Computed values for crystals of space group P-6m2: density, mean nearest-neighbour distance and degree of spin polarisation near the Fermi level

The table lists the density, mean nearest-neighbour distance and degree of spin polarisation near the Fermi level of 7 crystals of space group P-6m2, calculated with PBEsol in VASP.

| crystal | density (g/cm³) | mean nearest-neighbour distance (Å) | degree of spin polarisation (%) |
|---|---|---|---|
| MnZnO2 | 5.301 | 2.050 | 80.6 |
| GaIn2FeS6 | 4.593 | 2.386 | 79.8 |
| FeCo7 | 9.320 | 2.448 | 59.6 |
| GaIn2FeSe6 | 5.885 | 2.522 | 53.8 |
| Mn3Fe3GeSn | 8.830 | 2.486 | 24.3 |
| GaIn2FeTe6 | 6.296 | 2.718 | 23.9 |
| MnZnTe2 | 5.565 | 2.677 | 2.1 |

There is a general trend in the table. When the mean nearest-neighbour distance is larger, the degree of spin polarisation near the Fermi level is in most cases lower. Compare GaIn2FeSe6 with Mn3Fe3GeSn: the mean nearest-neighbour distance is larger for GaIn2FeSe6 (2.522 Å) than for Mn3Fe3GeSn (2.486 Å), while the degree of spin polarisation near the Fermi level of GaIn2FeSe6 (53.8 %) is higher than that of Mn3Fe3GeSn (24.3 %). This is an exception to the tendency. Of the crystals in the table, MnZnO2 has the highest degree of spin polarisation near the Fermi level (80.6 %) and MnZnTe2 has the lowest degree of spin polarisation near the Fermi level (2.1 %). Consider GaIn2FeS6 79.8 %, GaIn2FeSe6 53.8 %, GaIn2FeTe6 23.9 %. Replacing one element with the next one down its group lowers the degree of spin polarisation near the Fermi level at every step.